## Aluminium-doped crystals: distance to the site's neighbours and substitution energy

Here we look at 16 aluminium-doped crystals. For each of them the table gives the distance to the site's neighbours and substitution energy, calculated with PET-MAD-S 1.6 in UPET.

```
crystal,crystal structure,defect,mean distance to neighbours (Å),substitution energy (eV)
Ge,P6_3/mmc,"Al-doped, cell of 32 atoms",2.444,-0.06
CaMg7Si4,P-43m,"Al-doped, cell of 24 atoms",2.664,0.82
Sc3InN4,Cmmm,"Al-doped, cell of 32 atoms",2.151,-2.44
ZnCu2GeSe4,I-42m,"Al-doped, cell of 32 atoms",2.439,-0.06
SiGe2,C2/m,"Al-doped, +0.5% biaxial strain in the (001) plane, cell of 36 atoms",2.444,0.12
WSi2,I4/mmm,"Al-doped, cell of 27 atoms",2.648,3.21
Be4GaRe,F-43m,"Al-doped, cell of 24 atoms",2.586,-0.76
HgZnTe2,R3m,"Al-doped, cell of 28 atoms",2.683,0.07
Si13Ge3,Cm,"Al-doped, cell of 32 atoms",2.412,0.54
SiSn,Ama2,"Al-doped, cell of 32 atoms",2.515,-0.45
YB4,P4/mbm,"Al-doped, cell of 40 atoms",1.961,4.76
ThRhSi3,I4mm,"Al-doped, cell of 25 atoms",2.522,-0.41
SiGe,Imm2,"Al-doped, cell of 30 atoms",2.443,0.25
NiSi,P2_13,"Al-doped, cell of 32 atoms",2.478,-1.00
Cr3Si,Pm-3n,"Al-doped, cell of 32 atoms",2.536,1.13
NbReSi,P-62m,"Al-doped, cell of 27 atoms",2.475,0.68
```

If we compare the substitution energy with the distance to the site's neighbours, no clear pattern appears in this set of crystals. Among the crystals in the table, Al-doped YB4 has the highest substitution energy (4.76 eV), and Al-doped Sc3InN4 has the lowest substitution energy (-2.44 eV).

These energies describe neutral defects, where any added or removed atoms are exchanged with the pure elements.